# Computed volume per atom and band gap for a set of crystals of space group Cm

Each of the 10 crystals of space group Cm in the table has its volume per atom and band gap from a calculation with PBE, run in Quantum ESPRESSO.

```
crystal	volume per atom (Å³)	band gap (eV)
AlGa5Bi6	33.40	0.00
Ni7PtSi8	12.65	0.00
Si4GeSn3	26.22	0.00
BaLaBi2Sb2	35.84	0.00
In4B3P7	19.06	0.16
CuAgN2O4	16.32	1.50
HfSiGeN4	11.39	1.60
Sc2Al3InN6	10.40	1.67
ZrSnPb2O6	14.70	2.26
Mg3BeO4	10.83	3.78
```

For the band gap, the mean is 2.51 eV over the 3 crystals that contain oxygen and 0.49 eV over all others. As a rule, though not without exceptions, a larger band gap goes with a smaller volume per atom in this table. The tendency does not hold for In4B3P7 and Ni7PtSi8. The band gap of In4B3P7 is larger (0.16 eV against 0.00 eV), but its volume per atom is larger (19.06 Å³ against 12.65 Å³). Another exception: ZrSnPb2O6 has a larger band gap than HfSiGeN4 (2.26 eV against 1.60 eV), yet its volume per atom is larger, 14.70 Å³ compared with 11.39 Å³. Compared with measured band gaps, those from PBE are usually too small.